Each row gives the calculated effective hole mass and volume per atom of one of 6 crystals of space group Cm (PBE, CP2K).

```
crystal	hole mass (mₑ)	volume per atom (Å³)
Al2Ga6As7P	0.11	23.5
AlGaIn4P6	0.15	24.6
Ga3In3AsP5	0.10	24.3
Al3BiO6	2.26	12.0
AlGaSe3	0.87	23.2
Y5GaN6	0.43	16.6
```

Where the volume per atom is larger, the effective hole mass tends to be smaller. AlGaIn4P6 goes against this: its volume per atom is larger than that of Al2Ga6As7P (24.6 Å³ against 23.5 Å³), yet its effective hole mass is larger (0.15 mₑ against 0.11 mₑ).